### Point defects in crystals that contain germanium and their distance to the site's neighbours and change in volume per atom

Calculations with GPAW at the r2SCAN level have now been completed for 16 point defects in crystals that contain germanium, and the table gives their distance to the site's neighbours and change in volume per atom.

```
crystal      crystal structure                      defect  mean distance to neighbours (Å)  change in volume (%)
Si4Ge3Sn2C3               P3m1                     16.7% N                           1.8229                  0.69
SiGe5C6                   P31m                    6.67% Al                           2.0013                  0.16
IrGe4                   P3_121  Sn-doped, cell of 30 atoms                           2.6842                  1.47
Ni4Pt3SiGe3               P3m1                    16.7% Sb                           2.6319                  3.06
Si2GeC                      Cm                    16.7% Ga                           2.0439                  1.15
Pt4Si3Ge                P2_1/m                    12.5% Ag                           2.7654                  1.64
SiGe3                    P-6m2                    4.17% In                           2.5529                  1.36
Mg2Ge             antifluorite  In-doped, cell of 24 atoms                           2.8053                  0.96
BeCdGe2P4                  I-4  Hg-doped, cell of 40 atoms                           2.5050                  0.00
SiGeSn                    P3m1                    12.5% Ga                           2.4425                 -2.04
SiGe2Sn3N8                  Pm                     12.5% S                           2.3589                 12.20
Ti3GeC2               P6_3/mmc                    16.7% Zr                           2.2171                  4.14
CdGeAs2                   Aem2                      25% Sb                           2.6668                  3.22
Ni3Ge               Cu3Au type                      25% Ga                           2.5030                  0.07
Ge                    P6_3/mmc                    3.12% Ga                           2.4380                  0.02
CaHgGeSb2                P-6m2                      25% Sc                           3.5364                 -0.88
```

As far as this table goes, knowing the change in volume per atom says little about the distance to the site's neighbours. The 4 crystals that contain carbon have a mean distance to the site's neighbours of 2.0213 Å, and the others one of 2.6575 Å. At 3.5364 Å, the distance to the site's neighbours of CaHgGeSb2 with 25% Sc is the largest in the set, while Si4Ge3Sn2C3 with 16.7% N comes lowest with 1.8229 Å.